Change in volume per atom and distance to the site's neighbours of point defects in crystals that contain nitrogen

For 10 point defects in crystals that contain nitrogen, the table gives change in volume per atom and distance to the site's neighbours as calculated with PET-MAD-S 1.6 in UPET.

<table>
<tr><th>crystal</th><th>crystal structure</th><th>defect</th><th>change in volume (%)</th><th>mean distance to neighbours (Å)</th></tr>
<tr><td>Al2PN</td><td>R-3m</td><td>C-doped, cell of 28 atoms</td><td>0.0</td><td>2.079</td></tr>
<tr><td>InN</td><td>zinc blende</td><td>12.5% Zr</td><td>-0.2</td><td>2.104</td></tr>
<tr><td>W2MoN3</td><td>R32</td><td>12.5% Ta</td><td>0.7</td><td>2.199</td></tr>
<tr><td>ZrHf2Ti2N5</td><td>C2/m</td><td>Sn-doped, cell of 30 atoms</td><td>1.9</td><td>2.227</td></tr>
<tr><td>Zr3TiN2</td><td>Amm2</td><td>Sc-doped, cell of 24 atoms</td><td>-0.4</td><td>2.241</td></tr>
<tr><td>MoN</td><td>P6_3/mmc</td><td>6.25% O</td><td>0.5</td><td>2.258</td></tr>
<tr><td>TaNb2CN2</td><td>P3m1</td><td>Cl-doped, cell of 24 atoms</td><td>2.6</td><td>2.373</td></tr>
<tr><td>Zr2TaNbN4</td><td>Pmm2</td><td>Pb-doped, cell of 32 atoms</td><td>3.2</td><td>2.429</td></tr>
<tr><td>ZrHfTiN3</td><td>P3m1</td><td>8.33% P</td><td>4.8</td><td>2.434</td></tr>
<tr><td>Zr5HfN6</td><td>P-1</td><td>Pb-doped, cell of 24 atoms</td><td>3.2</td><td>2.476</td></tr>
</table>

Pb-doped Zr5HfN6 has the largest distance to the site's neighbours, 2.476 Å, and C-doped Al2PN the smallest, 2.079 Å. As a rule, where the distance to the site's neighbours is larger, the change in volume per atom is larger too. Sc-doped Zr3TiN2 and C-doped Al2PN run against this: Sc-doped Zr3TiN2 has the larger distance to the site's neighbours (2.241 Å against 2.079 Å), yet its change in volume per atom is smaller (-0.4 % against 0.0 %). The distance to the site's neighbours hardly differs between Sn-doped ZrHf2Ti2N5 (2.227 Å) and Sc-doped Zr3TiN2 (2.241 Å), while the change in volume per atom does (1.9 % against -0.4 %).